Point defects in crystals that contain indium, calculated defect formation energy and outward shift of the neighbours

We calculated the defect formation energy and outward shift of the neighbours of 10 point defects in crystals that contain indium with SevenNet-0, using SevenNet 0.13.0. The results are collected in the table.

| crystal | crystal structure | defect | defect formation energy (eV) | mean outward shift of neighbours (Å) |
|---|---|---|---|---|
| Al4In2As3P3 | Cm | As vacancy (next to 3 Al and 1 In), cell of 35 atoms | 2.823 | -0.3 |
| AlIn2As3 | I-4m2 | As vacancy (next to 2 Al and 2 In), cell of 29 atoms | 2.240 | -0.2 |
| Al3Ga4InSb6As2 | Pm | Al vacancy (next to 2 As and 2 Sb), cell of 31 atoms | 1.597 | -0.2 |
| InAs | zinc blende | As vacancy, cell of 31 atoms | 1.430 | -0.5 |
| ScInCo6N2 | P4/mmm | N vacancy, cell of 39 atoms | 1.337 | 0.0 |
| ScInO3 | R3m | Sc vacancy, cell of 34 atoms | 13.191 | 0.1 |
| Ti6AlInC2 | P4/mmm | Ti vacancy (site 2 of 3), cell of 29 atoms | 2.591 | 0.0 |
| Ga2In2AsPN2 | Pm | In vacancy (site 1 of 4), cell of 23 atoms | 1.639 | 0.3 |
| Al2InAs2P | Imm2 | Al-on-As antisite (next to 4 Al), cell of 30 atoms | 2.347 | 0.1 |
| Al8GaInAs10 | Cm | Al vacancy (site 3 of 8), cell of 39 atoms | 2.384 | -0.2 |

The defect formation energy did not follow the outward shift of the neighbours in any clear way here. For the 7 crystals that contain arsenic, the mean defect formation energy came to 2.066 eV, compared with 5.706 eV for the others.

All defects were treated as neutral. Their energies refer to atoms exchanged with the pure elements.